For 10 crystals of four elements, the following table gives the formation energy, mean nearest-neighbour distance and effective electron mass as calculated with r2SCAN in the unnamed code.

<table>
<tr><th>crystal</th><th>formation energy (eV/atom)</th><th>mean nearest-neighbour distance (Å)</th><th>electron mass (mₑ)</th></tr>
<tr><td>Al4GaIn7N12 (P3m1)</td><td>-0.54</td><td>1.996</td><td>0.116</td></tr>
<tr><td>ZnGaTlO4 (R3m)</td><td>-1.48</td><td>1.995</td><td>0.175</td></tr>
<tr><td>Li2ZnSiS4 (Pmn2_1)</td><td>-1.19</td><td>2.217</td><td>0.315</td></tr>
<tr><td>HfSiSn2O8 (P2)</td><td>-2.49</td><td>1.896</td><td>0.344</td></tr>
<tr><td>Mg3Zn2CdO6 (P3m1)</td><td>-2.14</td><td>1.983</td><td>0.346</td></tr>
<tr><td>Sc3AlInN5 (R3m)</td><td>-1.51</td><td>2.206</td><td>0.500</td></tr>
<tr><td>YSc2In2N5 (R3m)</td><td>-1.20</td><td>2.300</td><td>0.584</td></tr>
<tr><td>Ba3HfTi2O9 (Cmm2)</td><td>-3.49</td><td>2.113</td><td>0.723</td></tr>
<tr><td>Zr2Si3GeO12 (P2)</td><td>-2.96</td><td>1.678</td><td>1.049</td></tr>
<tr><td>TaNbAl2O8 (Cm)</td><td>-2.90</td><td>1.830</td><td>2.786</td></tr>
</table>

- The effective electron mass and the formation energy largely run against each other: a larger effective electron mass usually comes with a lower formation energy.
- Compared with HfSiSn2O8, YSc2In2N5 has a larger effective electron mass, 0.584 mₑ against 0.344 mₑ, but a formation energy that is higher, -1.20 eV/atom against -2.49 eV/atom.
- Another exception appears with TaNbAl2O8 and Ba3HfTi2O9. The effective electron mass of TaNbAl2O8 is larger, 2.786 mₑ compared with 0.723 mₑ for Ba3HfTi2O9, but its formation energy (-2.90 eV/atom) is higher than that of Ba3HfTi2O9 (-3.49 eV/atom).
- The mean formation energy is -2.58 eV/atom among the 6 crystals that contain oxygen and -1.11 eV/atom among the others.